Elastic constant C44 and Poisson's ratio for a set of crystals that contain tin

We report here the elastic constant C44 and Poisson's ratio of 19 crystals that contain tin, each calculated with LDA in SIESTA 5.4.2.

| crystal | C44 (GPa) | Poisson's ratio |
|---|---|---|
| SiSn (P6_3mc) | 34 | 0.2412 |
| CoSn (P6/mmm) | 83 | 0.2719 |
| SiSn6O8 (F-43m) | 29 | 0.3163 |
| GeSn (rock salt) | 9 | 0.3548 |
| Sn2SbCl (P-6m2) | 25 | 0.3612 |
| TiNiSn (half-Heusler) | 76 | 0.2824 |
| LiCdPtSn (F-43m) | 63 | 0.3593 |
| Si6GeSn (R3m) | 49 | 0.2359 |
| SnSb (rock salt) | 18 | 0.2913 |
| MgNi2Sn (Heusler) | 98 | 0.3208 |
| Si5Sn (P3m1) | 45 | 0.2628 |
| Sn3Te2Se (P-3m1) | 54 | 0.2440 |
| Zn2SiSnP4 (I-4) | 63 | 0.2683 |
| ZnSnO3 (R32) | 60 | 0.3489 |
| HfSnS4 (P-3m1) | 12 | 0.2307 |
| SnS (rock salt) | 21 | 0.2653 |
| PtSnS4 (P-3m1) | 25 | 0.2582 |
| LiAgPtSn (F-43m) | 65 | 0.4095 |
| SiGeSn2O8 (I-4m2) | 76 | 0.3288 |

The Poisson's ratio and the elastic constant C44 do not appear to be related in any systematic way here. For GeSn and LiCdPtSn, the Poisson's ratio is nearly identical (0.3548, 0.3593), while the elastic constant C44 differs clearly (9 GPa, 63 GPa). Averaged over the 3 crystals that contain sulfur, the Poisson's ratio is 0.2514. The remaining ones average 0.3061. Of all entries, LiAgPtSn has the highest Poisson's ratio (0.4095) and HfSnS4 the lowest (0.2307).